Below are 13 films with (100) faces that contain oxygen. The band gap, ionisation energy and electron affinity shown for them are PBEsol results from VASP 6.6.1.

\begin{tabular}{lrrrrr}
\hline
crystal & crystal structure & film & band gap (eV) & ionisation energy (eV) & electron affinity (eV) \\
\hline
BiVO4(100) & I4\_1/amd & 3.7 Å & 3.231 & 7.4 & 4.2 \\
La2Zn2BiSbO2(100) & – & 8 Å, Bi at the surface & 0.239 & 2.8 & 2.6 \\
TiGeO4(100) & Pmn2\_1 & 5.8 Å & 2.926 & 8.0 & 5.0 \\
Li2ScInO4(100) & I-4m2 & 10.6 Å & 2.608 & 5.3 & 2.7 \\
ZrHfO4(100) & Cmmm & 10.2 Å & 2.491 & 7.0 & 4.5 \\
TaNbO5(100) & Pmn2\_1 & 3.8 Å & 2.790 & 6.8 & 4.0 \\
PbO2(100) & Pbcn & 7.6 Å & 0.475 & 7.8 & 7.3 \\
SrTiO3(100) & I4/mcm & 5.5 Å & 3.127 & 5.5 & 2.4 \\
ZrO2(100) & – & 10 Å, O at the surface & 3.535 & 7.3 & 3.8 \\
Li2SnO3(100) & Cmc2\_1 & 15.1 Å & 2.206 & 6.2 & 4.0 \\
ZrTiO4(100) & C2 & 7.3 Å & 3.107 & 7.6 & 4.5 \\
CsNa3O2(100) & C2/m & 13.4 Å & 1.292 & 2.8 & 1.5 \\
TiO2(100) & rutile & 9.2 Å & 2.397 & 7.7 & 5.3 \\
\hline
\end{tabular}

Put the electron affinity next to the ionisation energy. Where the electron affinity is larger, the ionisation energy is mostly higher as well. Not every pair follows this. For ZrHfO4(100), the electron affinity is 4.5 eV, above the 4.2 eV of BiVO4(100). But the ionisation energy of ZrHfO4(100) is 7.0 eV, which is lower than the 7.4 eV of BiVO4(100).